**Density of states near the Fermi level, degree of spin polarisation near the Fermi level and maximum atomic spin moment for a set of crystals of space group P6_3/mmc**

Listed below are the density of states near the Fermi level, degree of spin polarisation near the Fermi level and maximum atomic spin moment of 9 crystals of space group P6_3/mmc, as calculated with PW91 in FLEUR. All structures were first relaxed with PBEsol, and these relaxed structures were used here. The column for mean atomic mass comes straight from the formula of each crystal, not from the calculations.

| crystal | DOS within 0.2 eV of the Fermi level (states/eV per atom) | degree of spin polarisation (%) | max. spin moment of an atom (μB) | mean atomic mass (u) |
|---|---|---|---|---|
| GaFe3 | 0.7 | 9.0 | 2.151 | 59.3 |
| MnFeGe | 0.8 | 23.7 | 2.323 | 61.1 |
| Fe3Ge | 0.7 | 25.2 | 2.111 | 60.0 |
| InCoCu | 0.6 | 35.2 | 1.162 | 79.1 |
| FeNiGe | 1.0 | 52.9 | 2.103 | 62.4 |
| FeGe | 1.1 | 59.0 | 1.878 | 64.2 |
| Co | 0.9 | 64.7 | 1.673 | 58.9 |
| CoCuPt | 1.2 | 74.3 | 1.888 | 105.9 |
| Ni | 1.7 | 79.7 | 0.666 | 58.7 |

Across the table, a higher degree of spin polarisation near the Fermi level is mostly found in crystals whose density of states near the Fermi level is higher. One exception is MnFeGe: its density of states near the Fermi level is higher than that of InCoCu (0.8 states/eV per atom against 0.6 states/eV per atom), yet its degree of spin polarisation near the Fermi level is lower, at 23.7 % against 35.2 %. Averaged over the 5 crystals that contain iron, the degree of spin polarisation near the Fermi level is 34.0 %, against 63.5 % for the rest. Of all entries, Ni has the highest degree of spin polarisation near the Fermi level (79.7 %) and GaFe3 the lowest (9.0 %).